# Effective hole mass, lattice parameter a and shear modulus calculated for crystals with the half-Heusler structure that contain germanium

The effective hole mass, lattice parameter a and shear modulus of 10 crystals with the half-Heusler structure that contain germanium, calculated at the PBEsol level with Quantum ESPRESSO, are listed in the table.

| crystal | hole mass (mₑ) | a (Å) | shear modulus (GPa) |
|---|---|---|---|
| TiNiGe | 0.87 | 5.5917 | 90.8 |
| TiPdGe | 0.84 | 5.8852 | 55.2 |
| TaIrGe | 0.65 | 5.9589 | 81.3 |
| ZrNiGe | 0.59 | 5.8174 | 86.7 |
| ZrPdGe | 0.52 | 6.0900 | 59.4 |
| HfNiGe | 0.52 | 5.8033 | 89.3 |
| HfPdGe | 0.44 | 6.0736 | 59.7 |
| NbRhGe | 0.40 | 5.9091 | 74.8 |
| ZrPtGe | 0.39 | 6.1279 | 65.1 |
| HfPtGe | 0.32 | 6.1126 | 65.7 |

As a general tendency, crystals whose effective hole mass is larger have a smaller lattice parameter a. One counterexample is found in TaIrGe, whose effective hole mass is larger than that of HfNiGe (0.65 mₑ against 0.52 mₑ) while its lattice parameter a is larger (5.9589 Å against 5.8033 Å). For the 3 crystals that contain nickel, the lattice parameter a averages 5.7375 Å, against 6.0225 Å for all other entries.